## Band gap and mean nearest-neighbour distance across crystals of space group C2/m that contain sulfur

Here we give the band gap and mean nearest-neighbour distance for 9 crystals of space group C2/m that contain sulfur. These are calculated values, obtained with PBE in SIESTA 5.4.2.

| crystal | band gap (eV) | mean nearest-neighbour distance (Å) |
|---|---|---|
| Sn6SeS5 | 0.00 | 2.93 |
| Pb2AsPS6 | 0.00 | 2.48 |
| Sc2S3 | 0.96 | 2.57 |
| Na6LiCuS4 | 2.17 | 2.52 |
| Na6LiAuS4 | 2.45 | 2.57 |
| InAuS2 | 0.00 | 2.64 |
| GaAuS2 | 0.00 | 2.51 |
| MgS2 | 0.85 | 2.29 |
| Na6LiAgS4 | 2.37 | 2.59 |

- The band gap climbs without a break along Na6LiCuS4 2.17 eV, Na6LiAgS4 2.37 eV, Na6LiAuS4 2.45 eV, where one element is replaced by the one below it in the periodic table.
- Set against the band gap, the mean nearest-neighbour distance of these crystals shows no evident trend.
- Mean band gap: 2.33 eV for the 3 crystals that contain sodium, 0.30 eV for all others.